Computed effective hole mass and effective electron mass across crystals that contain tellurium

For 16 crystals that contain tellurium, the table gives effective hole mass and effective electron mass. The values come from PBEsol calculations that I run in GPAW. Unlike the other columns, the mean atomic mass follows directly from the formula.

| crystal | structure | mean atomic mass (u) | hole mass (mₑ) | electron mass (mₑ) |
|---|---|---|---|---|
| Cd2PbTe3 | P3m1 | 136 | 0.52 | 0.19 |
| LiInTe2 | P3m1 | 94 | 0.37 | 0.34 |
| Zn6Te5Se | C2 | 92 | 0.19 | 0.08 |
| MgZn3Te4 | P-43m | 91 | 0.23 | 0.10 |
| Mg3ZnCdTe5 | Pm | 89 | 0.33 | 0.13 |
| Al2Te3 | R3 | 87 | 0.42 | 0.29 |
| Ga2TeSe2 | P1 | 85 | 0.26 | 0.13 |
| Zn2TeSe | Pmc2_1 | 84 | 0.23 | 0.09 |
| Mg3ZnTe4 | Cm | 81 | 0.42 | 0.16 |
| Mg5ZnTe6 | P31m | 79 | 0.40 | 0.16 |
| Bi2TeO6 | Cmce | 71 | 2.50 | 0.46 |
| Mg2Cd2TeS3 | P3m1 | 62 | 0.29 | 0.15 |
| Na2Te | antifluorite | 58 | 0.62 | 0.21 |
| NaLiTe | Pnma | 53 | 0.46 | 0.20 |
| WTeO6 | P2_1 | 51 | 1.35 | 0.60 |
| Mg6TeSeS4 | R3 | 40 | 0.73 | 0.23 |

Crystals with a larger effective hole mass mostly have a larger effective electron mass as well, though not without exception. Cd2PbTe3 and LiInTe2 go against this: Cd2PbTe3 has the larger effective hole mass (0.52 mₑ against 0.37 mₑ), yet its effective electron mass is smaller, 0.19 mₑ against 0.34 mₑ. The mean effective electron mass is 0.12 mₑ among the crystals that contain zinc (there are 6) and 0.28 mₑ among the others. The effective electron mass ranges from 0.08 mₑ for Zn6Te5Se up to 0.60 mₑ for WTeO6. The calculations do not tell us whether every one of these crystals can be made, and some are known only on paper.